Band gaps for a set of crystals of space group I-42d

Calculations with PBE, carried out in GPAW, yielded the band gaps of the 12 crystals of space group I-42d shown in the table. The geometries were taken from an earlier relaxation with PBEsol. No calculation is involved in the mean atomic mass, which is given by the formula of each crystal.

| crystal | mean atomic mass (u) | band gap (eV) |
|---|---|---|
| InAgSe2 | 95 | 0.000 |
| SnSe2 | 92 | 1.141 |
| GaAgSe2 | 84 | 0.340 |
| GaCuSe2 | 73 | 0.219 |
| InAgS2 | 72 | 0.371 |
| TiSe2 | 69 | 1.032 |
| AlCuSe2 | 62 | 0.976 |
| SnS2 | 61 | 1.815 |
| GeSn2N4 | 52 | 0.733 |
| GeS2 | 46 | 2.460 |
| TiS2 | 37 | 1.435 |
| BeSiN2 | 16 | 3.560 |

A general tendency is observed for the mean atomic mass to fall as the band gap rises. The tendency is not followed by SnSe2 and InAgS2. Although the band gap of SnSe2 is larger (1.141 eV against 0.371 eV), its mean atomic mass is higher than that of InAgS2 (92 u against 72 u). The band gap ranges from 0.000 eV for InAgSe2 to 3.560 eV for BeSiN2.